### Crystals of space group Pm-3m, longitudinal speed of sound, Debye temperature and bulk modulus

This entry collects longitudinal speed of sound, Debye temperature and bulk modulus of 10 crystals of space group Pm-3m. We calculated everything with PET-MAD-S 1.6+D3(BJ), using UPET.

```
crystal   longitudinal speed of sound (km/s)  elastic Debye temperature (K)  bulk modulus (GPa)
Rb8Se3S                                2.812                            140                16.5
Rb8SeS3                                3.026                            153                18.0
Ba3CaBr8                               3.143                            150                29.8
Ba3CaCl8                               4.004                            207                37.1
Ba3CaH8                                4.372                            346                30.3
Na8Se3S                                4.390                            293                26.8
Na8SeS3                                5.004                            342                29.0
BaSr3F8                                5.090                            359                70.6
Ca4Se3S                                5.347                            362                53.0
Na3LiH4                                6.543                            616                25.0
```

Debye temperature and longitudinal speed of sound tend to go up together here: where the Debye temperature is higher, the longitudinal speed of sound is mostly higher as well. Rb8SeS3 and Ba3CaBr8 don't fit this. The Debye temperature of Rb8SeS3 is higher (153 K vs. 150 K), but its longitudinal speed of sound of 3.026 km/s is lower than the 3.143 km/s of Ba3CaBr8. The 3 crystals that contain sodium have a mean longitudinal speed of sound of 5.312 km/s. For the others the mean is 3.971 km/s. The longitudinal speed of sound runs from 2.812 km/s for Rb8Se3S up to 6.543 km/s for Na3LiH4.